### Films that contain vanadium and their computed density of states near the Fermi level and surface energy

These are my PBE results from SIESTA for 9 films that contain vanadium, listing the density of states near the Fermi level and surface energy of each.

| crystal | crystal structure | film | DOS within 0.2 eV of the Fermi level (states/eV per atom) | surface energy (J/m²) |
|---|---|---|---|---|
| LiLaVO4(100) | P4/nmm | 3.8 Å | 0.324 | 0.797 |
| VWC(100) | Pmn2_1 | 4.4 Å | 1.142 | 3.584 |
| VC(001) | rock salt | 18.8 Å | 0.560 | 1.296 |
| VB2(11-20) | P6/mmm | 9.0 Å | 0.441 | 3.252 |
| VCoSi(100) | Pnma | 8.9 Å | 0.829 | 3.277 |
| VN(11-20) | P6_3/mmc | 4.1 Å | 0.899 | 3.006 |
| TiVSi2Ge2(110) | F222 | 8.4 Å | 0.782 | 1.967 |
| TaVN2(100) | Imm2 | 7.1 Å | 0.693 | 3.231 |
| V2BC(110) | P4/mmm | 6.3 Å | 0.278 | 1.502 |

The surface energy ranges from 0.797 J/m² for LiLaVO4(100) up to 3.584 J/m² for VWC(100). The surface energy and the density of states near the Fermi level follow each other fairly well: a higher surface energy mostly means a higher density of states near the Fermi level, with some exceptions. One case that doesn't fit is VB2(11-20) compared with TiVSi2Ge2(110). The surface energy of VB2(11-20) is 3.252 J/m² and that of TiVSi2Ge2(110) is 1.967 J/m², but the density of states near the Fermi level of VB2(11-20) (0.441 states/eV per atom) is lower than the 0.782 states/eV per atom of TiVSi2Ge2(110). VB2(11-20) and VCoSi(100) are a good example that a similar surface energy doesn't mean a similar density of states near the Fermi level. The surface energy values are 3.252 J/m² and 3.277 J/m², the density of states near the Fermi level values 0.441 states/eV per atom and 0.829 states/eV per atom.